# Sheets that contain antimony: calculated minimum direct gap and energy above the bulk

Listed below are the calculated minimum direct gap and energy above the bulk of 10 sheets that contain antimony. All values come from LDA calculations carried out in SIESTA.

| crystal | form | minimum direct gap (eV) | energy above the bulk (J/m²) |
|---|---|---|---|
| Sb2Te3 | 3 layers | 0.3 | 0.413 |
| BiSbS3 | 3 layers | 0.3 | 0.318 |
| BiSbTe3 | 3 layers | 0.3 | 0.374 |
| Sb2Te2Se | 3 layers | 0.3 | 0.420 |
| Bi2Sb2Te5Se | 2 layers | 0.4 | 0.380 |
| SnSb2Te2Se2 | single layer | 0.5 | 0.399 |
| InSb3Te6 | 2 layers | 0.5 | 0.401 |
| ScGe2SbSe5 | single layer | 0.8 | 0.385 |
| ScSbTe2S | single layer | 0.8 | 0.532 |
| Sb2TeSe2 | single layer | 1.0 | 0.368 |

Among these crystals, the energy above the bulk of ScSbTe2S is the highest, at 0.532 J/m². That of BiSbS3 is the lowest, at 0.318 J/m². Within this table, the minimum direct gap and the energy above the bulk appear to be unrelated. Separating the 3 crystals that contain bismuth from the rest gives a mean energy above the bulk of 0.357 J/m² for the former and 0.417 J/m² for the latter.